**Computed band gap and effective electron mass, crystals that contain magnesium**

The band gap and effective electron mass shown here were calculated for 11 crystals that contain magnesium with CP2K at the PBE level. The crystal structures had been relaxed with PBEsol before these calculations.

<table>
<tr><th>crystal</th><th>structure</th><th>band gap (eV)</th><th>electron mass (mₑ)</th></tr>
<tr><td>MgZn2CdO4</td><td>P3m1</td><td>0.44</td><td>0.150</td></tr>
<tr><td>Mg5TeSe4</td><td>I-4m2</td><td>1.90</td><td>0.193</td></tr>
<tr><td>MgZn4O5</td><td>P3m1</td><td>0.97</td><td>0.202</td></tr>
<tr><td>Mg2SiSnN4</td><td>Pc</td><td>2.22</td><td>0.250</td></tr>
<tr><td>MgZnO2</td><td>R-3m</td><td>2.59</td><td>0.269</td></tr>
<tr><td>Mg3CdO4</td><td>Cm</td><td>1.98</td><td>0.290</td></tr>
<tr><td>Mg4Si2GeSnN8</td><td>P1</td><td>2.95</td><td>0.298</td></tr>
<tr><td>MgSiN2</td><td>Pna2_1</td><td>4.13</td><td>0.353</td></tr>
<tr><td>MgHf2ZnAl8N12</td><td>Cm</td><td>3.55</td><td>0.403</td></tr>
<tr><td>SrMgZrHfO6</td><td>Pmm2</td><td>2.95</td><td>0.457</td></tr>
<tr><td>Mg2TiGeO6</td><td>R3</td><td>3.26</td><td>1.359</td></tr>
</table>

At 1.359 mₑ, the effective electron mass of Mg2TiGeO6 is the largest in the table. At 0.150 mₑ, that of MgZn2CdO4 is the smallest. In general, the band gap increases with the effective electron mass, though not in every case. The trend does not always hold. SrMgZrHfO6 has a larger effective electron mass than MgSiN2 (0.457 mₑ against 0.353 mₑ), yet its band gap is smaller: 2.95 eV compared with 4.13 eV. As is usual for PBE, the calculated band gaps are likely smaller than measured ones.